Calculations with rev-vdW-DF2, run in VASP, provide the mean nearest-neighbour distance, lattice parameter c and minimum direct gap of the 7 crystals of space group Pmn2_1 that contain nitrogen listed below.

| crystal | mean nearest-neighbour distance (Å) | c (Å) | minimum direct gap (eV) |
|---|---|---|---|
| Tl2NCl | 2.56 | 6.108 | 0.727 |
| In2NCl | 2.37 | 5.026 | 0.951 |
| Ge2IN | 2.21 | 4.201 | 0.982 |
| Ga2NCl | 2.18 | 4.411 | 1.682 |
| Ge2BrN | 2.18 | 4.201 | 1.059 |
| Al2NCl | 2.10 | 4.489 | 0.996 |
| SiCN2 | 1.54 | 6.141 | 2.349 |

At the upper end of the range of minimum direct gaps stands SiCN2 with 2.349 eV, and at the lower end Tl2NCl with 0.727 eV. As a rule, those crystals whose mean nearest-neighbour distance is larger have a minimum direct gap that is smaller. Not every pair follows the trend. Ga2NCl, whose mean nearest-neighbour distance is larger than that of Al2NCl (2.18 Å versus 2.10 Å), has a minimum direct gap of 1.682 eV, which is larger than the 0.996 eV found for Al2NCl. A similar mean nearest-neighbour distance does not imply a similar minimum direct gap: Ge2IN and Ga2NCl have mean nearest-neighbour distances of 2.21 Å and 2.18 Å but minimum direct gaps of 0.982 eV and 1.682 eV. Along the series Al2NCl 0.996 eV, Ga2NCl 1.682 eV, In2NCl 0.951 eV, Tl2NCl 0.727 eV, which differ only in one element from the same group, the minimum direct gap rises at some steps and falls at others.